Listed are 13 films with (100) faces. For each, work function, mean nearest-neighbour distance and density of states near the Fermi level were calculated with PBEsol, using VASP 6.6.1.

| crystal | crystal structure | film | work function (eV) | mean nearest-neighbour distance (Å) | DOS within 0.2 eV of the Fermi level (states/eV per atom) |
|---|---|---|---|---|---|
| Na2LiTe3(100) | Cmcm | 7.0 Å | 3.508 | 2.97 | 0.33 |
| Hf2SiC(100) | Imm2 | 6.2 Å | 3.907 | 2.17 | 0.67 |
| Ti2Mo2CN3(100) | Imm2 | 4.3 Å | 3.919 | 2.04 | 0.65 |
| BaNiS2(100) | P4/nmm | 4.3 Å | 4.023 | 2.38 | 0.90 |
| YNi2P2(100) | I4/mmm | 3.8 Å | 4.029 | 2.30 | 0.66 |
| Ta7Ru2W5(100) | – | 11 Å, Ru at the surface | 4.058 | 2.67 | 0.86 |
| Ti3Nb(100) | I4/mmm | 3.9 Å | 4.206 | 2.64 | 1.48 |
| Pd4SiGe(100) | C2/m | 6.6 Å | 4.447 | 2.41 | 0.35 |
| Ni2SiGe(100) | P2_1 | 9.2 Å | 4.673 | 2.33 | 0.38 |
| Ti2WSi3Ge3(100) | – | 8 Å, Ge at the surface | 4.766 | 2.57 | 0.54 |
| PtRuRe2Si2(100) | Pmn2_1 | 3.9 Å | 4.810 | 2.39 | 0.78 |
| TiAu2(100) | I4/mmm | 3.4 Å | 4.825 | 2.59 | 1.02 |
| YSc3InN5(100) | – | 10 Å, In at the surface | 5.084 | 2.16 | 0.50 |

- No clear dependence of density of states near the Fermi level on mean nearest-neighbour distance is apparent in these data.
- For BaNiS2(100) and Pd4SiGe(100), mean nearest-neighbour distance is nearly the same, 2.38 Å and 2.41 Å. Density of states near the Fermi level, at 0.90 states/eV per atom and 0.35 states/eV per atom, is clearly different.
- The largest value of mean nearest-neighbour distance belongs to Na2LiTe3(100) (2.97 Å), the smallest to Ti2Mo2CN3(100) (2.04 Å).